Effective hole mass and formation energy for a set of crystals of four elements

In the following table, 12 crystals of four elements are compared by their effective hole mass and formation energy, each value calculated with r2SCAN in VASP.

```
crystal             hole mass (mₑ)  formation energy (eV/atom)
Al2GaIn3Sb6 (P31m)           0.106                      -0.216
AlIn3Sb2P2 (Amm2)            0.276                      -0.283
Pb4TeSe2S (I4/mmm)           0.124                      -0.607
Cd5TeSe3S (Pm)               0.288                      -0.704
Mg2AlCuTe4 (I-42m)           0.562                      -0.720
Mg4Cd4Te5Se3 (Pm)            0.413                      -0.906
Mg3Zn2Cd4Se9 (Cm)            0.339                      -1.006
Cs3P2Br4Cl5 (P1)             1.094                      -1.340
ZrIn2SnO6 (R32)              1.797                      -1.987
TiSi2GeO8 (Imm2)             1.443                      -2.699
Mg4SiGeO8 (P3m1)             3.832                      -2.801
KLaTi2O6 (Pmm2)              1.393                      -3.383
```

A tendency can be seen for the formation energy to be lower in crystals whose effective hole mass is larger. For Mg2AlCuTe4 and Mg3Zn2Cd4Se9 the tendency does not hold. With 0.562 mₑ, the effective hole mass of Mg2AlCuTe4 is larger than the 0.339 mₑ of Mg3Zn2Cd4Se9, yet its formation energy, -0.720 eV/atom, is higher than -1.006 eV/atom. Likewise, ZrIn2SnO6 has a larger effective hole mass than KLaTi2O6 (1.797 mₑ versus 1.393 mₑ), while its formation energy is higher, with -1.987 eV/atom for ZrIn2SnO6 against -3.383 eV/atom for KLaTi2O6. Of all the entries, Al2GaIn3Sb6 reaches the highest formation energy and KLaTi2O6 the lowest formation energy, at -0.216 eV/atom and -3.383 eV/atom respectively. Averaged over the 4 crystals that contain oxygen, the formation energy is -2.718 eV/atom. For the remaining crystals the mean is -0.723 eV/atom.